**Tabulated mean nearest-neighbour distance and density for crystals of two elements**

In the table that follows, 10 crystals of two elements are listed together with their mean nearest-neighbour distance and density, as calculated with non-SCC DFTB in DFTB+. The column of mean atomic masses is derived from the formulae and does not depend on the calculations.

| crystal | mean nearest-neighbour distance (Å) | mean atomic mass (u) | density (g/cm³) |
|---|---|---|---|
| Si3N4 (I-43d) | 1.7414 | 20.04 | 3.5 |
| Si3N4 (P31c) | 1.7320 | 20.04 | 3.2 |
| SiC (P-6m2) | 1.7673 | 20.05 | 3.0 |
| SiC (Pmma) | 1.8884 | 20.05 | 3.0 |
| SiC (P4_2/mnm) | 1.8725 | 20.05 | 3.0 |
| SiO2 (P6_422) | 1.5891 | 20.03 | 2.6 |
| SiO2 (P4_12_12) | 1.5951 | 20.03 | 2.5 |
| SiO2 (I-42d) | 1.5957 | 20.03 | 2.4 |
| SiO2 (P6_522) | 1.5816 | 20.03 | 1.9 |
| SiO2 (Imma) | 1.5845 | 20.03 | 1.9 |

Of all entries, the mean nearest-neighbour distance of SiC (Pmma) is the largest, with 1.8884 Å. The mean nearest-neighbour distance of SiO2 (P6_522) is the smallest, with 1.5816 Å. A tendency is seen for the mean nearest-neighbour distance to increase with the mean atomic mass: crystals with a higher mean atomic mass mostly show a larger mean nearest-neighbour distance.